The table below gives density of states near the Fermi level and work function for 13 films with (110) faces, all calculated with PBE using SIESTA. I used structures that had already been relaxed with PBEsol.

```
crystal,crystal structure,film,DOS within 0.2 eV of the Fermi level (states/eV per atom),work function (eV)
Al2Ni3Si(110),–,"12 Å, Si at the surface",0.398,4.78
Hf2CN(110),P4/mmm,9.1 Å,0.181,2.50
Fe2PdPt(110),Pmmm,6.5 Å,0.814,4.80
CoPt(110),P4/mmm,7.5 Å,1.465,4.91
Fe2NiRu(110),P4/mmm,6.3 Å,1.560,4.70
VNiPt(110),Pmmm,8.5 Å,1.116,4.84
FeCo2Ge(110),Heusler,4.0 Å,0.887,4.45
Ta2V3CN4(110),I4/mmm,4.2 Å,0.725,3.02
HfTiSi2Ge2(110),F222,8.6 Å,0.517,3.75
YSc2N3(110),I4/mmm,9.3 Å,0.015,2.92
VRuSi(110),half-Heusler,6.0 Å,1.293,3.90
FeCoB(110),Fmmm,7.1 Å,0.733,4.22
TiSiGe(110),F222,4.2 Å,0.471,3.54
```

The highest density of states near the Fermi level in the table belongs to Fe2NiRu(110) (1.560 states/eV per atom), the lowest to YSc2N3(110) (0.015 states/eV per atom). Sorting by work function puts the crystals roughly, but not exactly, in order of rising density of states near the Fermi level. One exception is Al2Ni3Si(110): its work function is larger than that of VRuSi(110) (4.78 eV against 3.90 eV), yet its density of states near the Fermi level is lower (0.398 states/eV per atom against 1.293 states/eV per atom). For the crystals that contain nitrogen, 3 in all, the density of states near the Fermi level averages 0.307 states/eV per atom. For the remaining ones it averages 0.925 states/eV per atom. I would not tell Al2Ni3Si(110) and VNiPt(110) apart by work function (4.78 eV and 4.84 eV), but their density of states near the Fermi level values, 0.398 states/eV per atom and 1.116 states/eV per atom, differ clearly.